Listed here are 7 crystals of space group I4/mmm with their formation energy, volume per atom and maximum atomic spin moment, calculated at the PBE+U level using VASP. The column of mean atomic masses is derived from the formulas alone.

```
crystal     mean atomic mass (u)  formation energy (eV/atom)  volume per atom (Å³)  max. spin moment of an atom (μB)
Ba2FeWO6                   61.03                       −2.68                 14.12                               3.7
SrGd2Al2O7                 47.34                       −3.61                 11.62                               6.8
Rb3Ni2F7                   42.23                       −2.70                 15.81                               1.8
CrCu3F6                    35.66                       −1.68                 13.16                               3.0
LiNi6O6F                   33.86                       −1.50                  9.26                               1.8
Ca4Cr3O10                  28.02                       −2.64                 11.57                               2.4
Na3Mn2F7                   25.99                       −2.89                 14.87                               4.6
```

The table shows a general trend of smaller maximum atomic spin moments in crystals with higher formation energies. Compared with Rb3Ni2F7, CrCu3F6 has a higher formation energy, −1.68 eV/atom against −2.70 eV/atom. Its maximum atomic spin moment, however, is larger: 3.0 μB for CrCu3F6 and 1.8 μB for Rb3Ni2F7.